**Table of volume per atom and density for crystals with the bcc structure**

The table lists volume per atom and density for 14 crystals with the bcc structure. All values were calculated with LDA in ABINIT.

| crystal | volume per atom (Å³) | density (g/cm³) |
|---|---|---|
| Sn | 25.56 | 7.71 |
| Li | 19.11 | 0.60 |
| Ag | 16.13 | 11.11 |
| Sb | 25.35 | 7.98 |
| Bi | 29.90 | 11.61 |
| Nb | 17.23 | 8.95 |
| Fe | 10.40 | 8.92 |
| La | 33.85 | 6.81 |
| Zn | 13.66 | 7.95 |
| K | 64.01 | 1.01 |
| W | 15.36 | 19.88 |
| Hf | 20.25 | 14.64 |
| Ti | 15.94 | 4.99 |
| Ce | 24.34 | 9.56 |

The density does not follow the volume per atom in any clear way here. The density of a crystal follows from its mean atomic mass and its volume per atom. The mass in u is divided by the volume in Å³. The factor 1.6605 then gives g/cm³. The volume per atom ranges from 10.40 Å³ for Fe to 64.01 Å³ for K.

Densities from LDA are usually slightly too high. This is because LDA usually gives slightly smaller volumes than measured.